**Results for crystals that contain zinc, density and volume per atom**

The table below gives the density and volume per atom of 8 crystals that contain zinc, all calculated with PBEsol in VASP 6.6.1.

```
crystal,density (g/cm³),volume per atom (Å³)
K4ZnHgCl8 (Pm),2.8,29.5
ZnHgSe2 (R3m),6.9,25.6
Zn2GePbAs4 (C2),6.0,24.4
ZnCuTe2 (P4/mmm),7.6,21.1
MnZnS2 (P-3m1),4.7,16.2
Zn5Cd2Ni5 (P-3m1),8.4,13.9
Zn13Fe (C2/m),7.8,13.8
Zn3Ni3Au2 (P-4m2),12.2,13.0
```

The volume per atom ranges from 13.0 Å³ for Zn3Ni3Au2 to 29.5 Å³ for K4ZnHgCl8. The volume per atom and the density mostly run opposite: where the volume per atom is larger, the density tends to be lower. Not every pair follows the tendency. ZnHgSe2 has a larger volume per atom than MnZnS2 (25.6 Å³ against 16.2 Å³), yet its density of 6.9 g/cm³ is higher than the 4.7 g/cm³ of MnZnS2. The larger volume per atom of ZnHgSe2 is outweighed by the mass of its atoms: on average 106.0 u, against 46.1 u for MnZnS2. Because density is mean atomic mass divided by volume per atom, ZnHgSe2 ends up the denser crystal.